Mean nearest-neighbour distance and maximum zone-centre phonon frequency without LO shift of crystals that contain calcium

The table lists mean nearest-neighbour distance and maximum zone-centre phonon frequency without LO shift for 10 crystals that contain calcium, calculated with MACE-MPA-0 in MACE 0.3.16. The mean atomic mass depends only on the formula of a crystal and is therefore not part of the calculated results.

| crystal | mean atomic mass (u) | mean nearest-neighbour distance (Å) | max. phonon at Γ, no LO shift (cm⁻¹) |
|---|---|---|---|
| SrCaScGeO6 (F-43m) | 34.13 | 2.099 | 741.88 |
| CaIrSO2 (P4/mmm) | 59.27 | 2.224 | 716.93 |
| Ca2OsO4 (Cmce) | 47.77 | 2.075 | 711.21 |
| CaZrGa2O6 (R32) | 36.67 | 2.014 | 698.17 |
| Ba2Ca2CdPd3O8 (P4/mmm) | 57.15 | 2.179 | 658.48 |
| BaCaAl8 (Cmmm) | 39.33 | 2.816 | 332.49 |
| Ca8Bi3SbO2 (Amm2) | 78.67 | 2.736 | 324.44 |
| CaMgS2 (R-3m) | 32.13 | 2.699 | 297.83 |
| BaCa2PbS (P4/mmm) | 91.35 | 3.012 | 235.08 |
| K2Ca2BiAs (P4mm) | 73.71 | 3.193 | 187.82 |

Crystals with a larger mean nearest-neighbour distance tend to have a lower maximum zone-centre phonon frequency without LO shift, though not in every case. A departure from this pattern is seen for SrCaScGeO6 and CaZrGa2O6. Their mean nearest-neighbour distances are 2.099 Å and 2.014 Å, so SrCaScGeO6 has the larger mean nearest-neighbour distance, but the maximum zone-centre phonon frequencies without LO shift are 741.88 cm⁻¹ and 698.17 cm⁻¹, so the maximum zone-centre phonon frequency without LO shift of SrCaScGeO6 is higher.

The maximum zone-centre phonon frequency without LO shift ranges from 187.82 cm⁻¹ for K2Ca2BiAs to 741.88 cm⁻¹ for SrCaScGeO6. The mean maximum zone-centre phonon frequency without LO shift is 641.85 cm⁻¹ for the 6 crystals that contain oxygen and 263.31 cm⁻¹ for all other entries.